Using GPAW with PBE, the lattice parameter b and band gap were calculated for 8 crystals of space group Pna2_1, and the table below gives the values.

| crystal | b (Å) | band gap (eV) |
|---|---|---|
| WMoC | 6.08 | 0.00 |
| VWC | 5.95 | 0.00 |
| TiWC | 6.03 | 0.00 |
| CdSb2 | 6.27 | 0.58 |
| MgSiN2 | 6.51 | 3.97 |
| NaAlO2 | 7.07 | 3.81 |
| SiO2 | 7.09 | 5.65 |
| MgSiP2 | 8.08 | 1.83 |

With 8.08 Å, MgSiP2 shows the largest lattice parameter b of the set, whereas VWC, at 5.95 Å, shows the smallest lattice parameter b. On the whole, a larger lattice parameter b goes with a larger band gap in this table. For MgSiP2 and MgSiN2 the tendency does not hold. With 8.08 Å, the lattice parameter b of MgSiP2 is larger than the 6.51 Å of MgSiN2, yet its band gap, 1.83 eV, is smaller than 3.97 eV.